Crystals that contain selenium: band gap, formation energy and mean nearest-neighbour distance

The band gap, formation energy and mean nearest-neighbour distance given here for 10 crystals that contain selenium are computed values. They come from PBEsol calculations carried out with VASP 6.6.1.

```json
[
  {"crystal": "Rb2PbSeSO6 (R-3m)", "band gap (eV)": 3.091, "formation energy (eV/atom)": -1.4770, "mean nearest-neighbour distance (Å)": 1.9612},
  {"crystal": "ScAuSe2 (R-3m)", "band gap (eV)": 0.441, "formation energy (eV/atom)": -0.9676, "mean nearest-neighbour distance (Å)": 2.4624},
  {"crystal": "Mg5Te3Se2 (Cm)", "band gap (eV)": 2.098, "formation energy (eV/atom)": -0.9669, "mean nearest-neighbour distance (Å)": 2.6589},
  {"crystal": "K5CuSe3 (P-62m)", "band gap (eV)": 0.612, "formation energy (eV/atom)": -0.8337, "mean nearest-neighbour distance (Å)": 2.8607},
  {"crystal": "Nb2Se5 (Pmmn)", "band gap (eV)": 0.000, "formation energy (eV/atom)": -0.3875, "mean nearest-neighbour distance (Å)": 2.3921},
  {"crystal": "TaNbSe5 (Cm)", "band gap (eV)": 0.000, "formation energy (eV/atom)": -0.3688, "mean nearest-neighbour distance (Å)": 2.4045},
  {"crystal": "CdHg2SnSe4 (Pmmm)", "band gap (eV)": 0.000, "formation energy (eV/atom)": -0.2957, "mean nearest-neighbour distance (Å)": 2.8413},
  {"crystal": "GaCu2BSe4 (I-4)", "band gap (eV)": 0.922, "formation energy (eV/atom)": -0.2868, "mean nearest-neighbour distance (Å)": 2.2002},
  {"crystal": "Hg5TeSe4 (I-4m2)", "band gap (eV)": 0.000, "formation energy (eV/atom)": -0.1819, "mean nearest-neighbour distance (Å)": 2.6826},
  {"crystal": "BiSe3 (P4/mmm)", "band gap (eV)": 0.000, "formation energy (eV/atom)": 0.1691, "mean nearest-neighbour distance (Å)": 2.7403}
]
```

The formation energy of BiSe3 is the highest in this set, at 0.1691 eV/atom. At the other end, Rb2PbSeSO6 has a formation energy of -1.4770 eV/atom. There is an inverse tendency between band gap and formation energy. Crystals with a larger band gap mostly show a lower formation energy. The trend does not hold for GaCu2BSe4 and Nb2Se5. GaCu2BSe4 has a larger band gap than Nb2Se5 (0.922 eV and 0.000 eV). Its formation energy of -0.2868 eV/atom is still higher than the -0.3875 eV/atom of Nb2Se5.